**Crystals that contain iron: shear moduli**

For 12 crystals that contain iron, we calculated shear moduli with MEAM, using LAMMPS 22 Jul 2025. The results are given in the following table. Note on the table: the mean atomic mass follows from the formula and is not an output of the calculations.

```
crystal      structure  shear modulus (GPa)  mean atomic mass (u)
Mn2Fe2Ni          Fmm2                   42                  56.1
MnFe2Co2          C2/m                   50                  56.9
Fe4Co3              R3                   61                  57.2
MnFeCoNi          P2/m                   65                  57.1
MnFe2Co           Imm2                   70                  56.4
FeCoNi            I4mm                   70                  57.8
MnFe2Co           Imma                   71                  56.4
FeCoNi2           P4mm                   74                  58.0
Fe2CoNi3            C2                   78                  57.8
MnFe2Co2Ni7       P2/m                   84                  57.9
MnFe2Co2Ni7      P-4m2                   85                  57.9
FeCo2Ni         P4/mmm                   90                  58.1
```

When the crystals are compared pairwise, the one with the higher mean atomic mass mostly has the higher shear modulus too. An exception is found in Fe4Co3 and MnFe2Co (Imma). The mean atomic mass is 57.2 u for Fe4Co3 and 56.4 u for MnFe2Co (Imma), so Fe4Co3 has the higher mean atomic mass, while its shear modulus, 61 GPa, is lower than that of MnFe2Co (Imma), 71 GPa. At the upper end of the shear modulus column stands FeCo2Ni with 90 GPa. At the lower end stands Mn2Fe2Ni with 42 GPa.